Listed are 12 films with (110) faces with their ionisation energy, electron affinity and minimum direct gap, all calculated with HSE06 as implemented in VASP 6.6.1. The crystal structures were relaxed beforehand with PBE.

| crystal | crystal structure | film | ionisation energy (eV) | electron affinity (eV) | minimum direct gap (eV) |
|---|---|---|---|---|---|
| CsH(110) | CsCl type | 21.8 Å | 3.5 | 0.790 | 3.5 |
| BaS(110) | rock salt | 6.8 Å | 4.0 | 2.006 | 2.0 |
| NaBr(110) | rock salt | 10.6 Å | 6.8 | 2.082 | 4.7 |
| RbKAu2(110) | Heusler | 5.8 Å | 3.6 | 2.217 | 1.4 |
| YScN2(110) | – | 10 Å, Y at the surface | 3.7 | 2.571 | 1.1 |
| AlN(110) | zinc blende | 9.3 Å | 6.6 | 2.753 | 4.1 |
| Ba2Te3(110) | I4_1md | 4.7 Å | 4.8 | 2.800 | 2.1 |
| SiGe(110) | zinc blende | 5.9 Å, H-capped | 5.2 | 2.897 | 2.3 |
| CdTe(110) | zinc blende | 7.0 Å | 5.8 | 3.553 | 2.2 |
| InSb(110) | zinc blende | 9.4 Å | 5.0 | 3.662 | 1.3 |
| BeS(110) | zinc blende | 5.2 Å | 7.3 | 3.993 | 3.6 |
| GaP(110) | zinc blende | 9.7 Å | 5.8 | 4.092 | 2.4 |

Crystals with a higher ionisation energy mostly have a larger minimum direct gap as well, though not without exception. Compare InSb(110) with CsH(110): the ionisation energy is 5.0 eV against 3.5 eV, while the minimum direct gap is 1.3 eV against 3.5 eV, so the minimum direct gap of InSb(110) is smaller despite its higher ionisation energy. The minimum direct gap of NaBr(110), 4.7 eV, is the largest minimum direct gap listed, while that of YScN2(110), 1.1 eV, is the smallest minimum direct gap.